## Worked example with crystals of space group P3m1: elastic constant C13 and band gap

In this example, VASP 6.6.1 and PBE+D3(BJ) were used to calculate the elastic constant C13 and band gap for 8 crystals of space group P3m1, and the results are collected in the table below.

| crystal | C13 (GPa) | band gap (eV) |
|---|---|---|
| Zn2BrCl3 | 8.66 | 3.2 |
| MgZnAsI | 5.60 | 0.6 |
| Zr3SeS5 | 9.19 | 0.3 |
| ZrHfSe3S | 9.47 | 0.2 |
| Re2Se3S | 33.92 | 0.0 |
| NbSnSe2S2 | 12.07 | 0.0 |
| Pt2TeSe2S | 45.16 | 0.0 |
| TaWSe3S | 10.75 | 0.0 |

Next, compare band gap and elastic constant C13. In this table, a larger band gap usually goes along with a lower elastic constant C13. Not every pair follows it. Compare Zn2BrCl3 and MgZnAsI: the band gap of Zn2BrCl3 is 3.2 eV, that of MgZnAsI is 0.6 eV, but for the elastic constant C13 we find 8.66 GPa for Zn2BrCl3 and 5.60 GPa for MgZnAsI, so the elastic constant C13 of Zn2BrCl3 is higher.